# Work function and density of states near the Fermi level for a set of films with (010) faces that contain silicon

The work function and density of states near the Fermi level shown below were computed for 6 films with (010) faces that contain silicon using PBE in CP2K 2026.2.

<table>
<tr><th>crystal</th><th>crystal structure</th><th>film</th><th>work function (eV)</th><th>DOS within 0.2 eV of the Fermi level (states/eV per atom)</th></tr>
<tr><td>TiPtSi2(010)</td><td>–</td><td>9 Å, Si at the surface</td><td>4.80</td><td>0.57</td></tr>
<tr><td>Rh3IrSi4(010)</td><td>–</td><td>9 Å, Ir at the surface</td><td>4.80</td><td>0.29</td></tr>
<tr><td>Ni2SiGe(010)</td><td>Pmn2_1</td><td>16.2 Å</td><td>4.66</td><td>0.45</td></tr>
<tr><td>CoPdSi2(010)</td><td>P2_1/m</td><td>4.9 Å</td><td>4.62</td><td>0.56</td></tr>
<tr><td>HfTiSi2(010)</td><td>–</td><td>10 Å, Hf at the surface</td><td>3.99</td><td>0.69</td></tr>
<tr><td>TiSi(010)</td><td>Cmmm</td><td>12.5 Å</td><td>3.60</td><td>0.68</td></tr>
</table>

The density of states near the Fermi level ranges from 0.29 states/eV per atom for Rh3IrSi4(010) to 0.69 states/eV per atom for HfTiSi2(010). A larger work function generally goes along with a lower density of states near the Fermi level in this set. An example of an exception is provided by TiPtSi2(010) and Ni2SiGe(010). The work function is larger for TiPtSi2(010) (4.80 eV) than for Ni2SiGe(010) (4.66 eV), but the density of states near the Fermi level is higher for TiPtSi2(010), at 0.57 states/eV per atom against 0.45 states/eV per atom. The mean density of states near the Fermi level is 0.65 states/eV per atom among the 3 crystals that contain titanium and 0.43 states/eV per atom among the remaining ones.